For 9 crystals of space group Imm2 that contain phosphorus, the density, lattice parameter a and minimum direct gap were calculated with r2SCAN+D3(BJ). The calculations were run in the unnamed plane-wave code, and the results are collected in the table below. The mean atomic mass requires no calculation of the crystal. It is fixed by the composition.

| crystal | density (g/cm³) | a (Å) | mean atomic mass (u) | minimum direct gap (eV) |
|---|---|---|---|---|
| Ga3Sb2P | 5.3 | 4.153 | 80.6 | 0.59 |
| In5AsP4 | 5.0 | 4.187 | 77.3 | 0.87 |
| Ga5AsP3N | 4.8 | 3.751 | 53.0 | 0.90 |
| In5AsP3N | 5.3 | 4.077 | 75.6 | 0.25 |
| Al2GaAsP2 | 3.4 | 3.902 | 43.4 | 1.98 |
| AlGa4P5 | 3.8 | 3.843 | 46.1 | 1.97 |
| Ga5AsP4 | 4.4 | 3.869 | 54.7 | 1.83 |
| Al5AsP3N | 2.9 | 3.749 | 31.7 | 1.60 |
| AlGa2P3 | 3.6 | 3.846 | 43.2 | 2.28 |

A larger lattice parameter a usually goes together with a higher mean atomic mass in this table. The tendency does not hold for Al2GaAsP2 and Ga5AsP3N. Of the two, Al2GaAsP2 has the larger lattice parameter a, at 3.902 Å compared with 3.751 Å. Its mean atomic mass, however, is lower: 43.4 u compared with 53.0 u.